Here are distance to the site's neighbours and substitution energy for 17 oxygen-doped crystals. None of these are measured. They were calculated with SevenNet-0 in SevenNet 0.13.0.

```
crystal   crystal structure                                                            defect  mean distance to neighbours (Å)  substitution energy (eV)
InN               rock salt                                         O-doped, cell of 32 atoms                            2.416                      -1.8
PbF2                   R-3m  O-doped, −3% biaxial strain in the (111) plane, cell of 24 atoms                            2.785                       2.7
LiHF2                  R-3m                                         O-doped, cell of 32 atoms                            1.006                       2.7
YC2                  I4/mmm                                         O-doped, cell of 24 atoms                            1.341                      -2.7
BN                 wurtzite                                         O-doped, cell of 36 atoms                            1.638                      -1.2
NbN               NiAs type                                         O-doped, cell of 36 atoms                            2.312                      -1.1
YSc2InN4               Pmmm                                         O-doped, cell of 32 atoms                            2.382                      -2.6
Nb2C              CdI2 type                                         O-doped, cell of 27 atoms                            2.252                      -1.3
Ge3N4                 I-43d                                         O-doped, cell of 28 atoms                            1.949                      -1.7
Si2GeN4                  Pm                                         O-doped, cell of 28 atoms                            1.848                      -1.6
Ge3Sn3N8                 R3                                         O-doped, cell of 28 atoms                            2.067                      -2.8
GaAlN2                 P3m1                                         O-doped, cell of 36 atoms                            2.029                      -2.0
GaIn5N6                Pmm2                                         O-doped, cell of 24 atoms                            2.234                      -2.7
Sc2InN3              I4/mmm                                         O-doped, cell of 30 atoms                            2.322                      -2.4
Li3N                 P6/mmm                                         O-doped, cell of 32 atoms                            2.103                      -3.7
HfTaN2                P-6m2                                         O-doped, cell of 36 atoms                            2.304                      -0.5
HfC                  I4/mmm  O-doped, +1% biaxial strain in the (001) plane, cell of 32 atoms                            2.389                      -3.9
```

O-doped PbF2 has the largest distance to the site's neighbours, at 2.785 Å. O-doped LiHF2 has the smallest, at 1.006 Å. Is distance to the site's neighbours related to substitution energy in this table? Not in any clear way.

Two conventions apply. The defects are neutral, and atoms are exchanged with the pure elements.